Below are calculated density of states near the Fermi level and distance to the site's neighbours for 20 indium-doped crystals. Method: PBEsol, program: unnamed code.

| crystal | crystal structure | defect | DOS within 0.4 eV of the Fermi level (states/eV per atom) | mean distance to neighbours (Å) |
|---|---|---|---|---|
| CsEuSi4 | Pmmm | In-doped, cell of 24 atoms | 1.40 | 2.6158 |
| Ti5Ga4 | P6_3/mcm | In-doped, cell of 36 atoms | 1.01 | 2.8854 |
| GaCo | CsCl type | In-doped, cell of 32 atoms | 0.63 | 2.5452 |
| ZrAg | P4/nmm | In-doped, cell of 32 atoms | 0.55 | 3.1285 |
| MgGa3Ni4 | R-3m | In-doped, cell of 32 atoms | 0.49 | 2.5763 |
| CrMo3N4 | P-3m1 | In-doped, cell of 32 atoms | 0.48 | 2.2139 |
| MoN | P6_3mc | In-doped, cell of 32 atoms | 0.41 | 2.2931 |
| TiNb2MoSi8 | C222 | In-doped, cell of 24 atoms | 0.38 | 2.8825 |
| Th2SbN2 | I4/mmm | In-doped, −2% biaxial strain in the (001) plane, cell of 25 atoms | 0.30 | 3.7739 |
| BaMgAgGe2 | I-4m2 | In-doped, cell of 45 atoms | 0.28 | 2.8000 |
| CuAg2Sn | Pmn2_1 | In-doped, cell of 32 atoms | 0.27 | 2.8676 |
| LaScPd6 | P4/mmm | In-doped, cell of 32 atoms | 0.24 | 2.8605 |
| Cu5AgSn2 | Pmm2 | In-doped, cell of 32 atoms | 0.24 | 2.8876 |
| PdPtSi2 | P2_1/m | In-doped, −3% biaxial strain in the (010) plane, cell of 32 atoms | 0.22 | 2.7048 |
| CuSn2Sb3 | Cc | In-doped, cell of 36 atoms | 0.19 | 2.8240 |
| W4Si7Ge | Amm2 | In-doped, cell of 36 atoms | 0.19 | 2.7049 |
| Mg2Mo3O8 | P6_3mc | In-doped, cell of 26 atoms | 0.17 | 2.1307 |
| BeAu | P2_13 | In-doped, cell of 32 atoms | 0.13 | 2.6982 |
| Cd4TeS3 | R-3m | In-doped, cell of 32 atoms | 0.13 | 2.7101 |
| Sr2TiFeO6 | P4/mmm | In-doped, cell of 40 atoms | 0.12 | 2.0888 |

Within this table, knowing the distance to the site's neighbours doesn't help much in guessing the density of states near the Fermi level. Look at In-doped CsEuSi4 and In-doped MgGa3Ni4: distance to the site's neighbours of 2.6158 Å and 2.5763 Å, nearly equal, density of states near the Fermi level of 1.40 states/eV per atom and 0.49 states/eV per atom, clearly not. For the 3 crystals that contain gallium, the density of states near the Fermi level averages 0.71 states/eV per atom. The others average 0.34 states/eV per atom.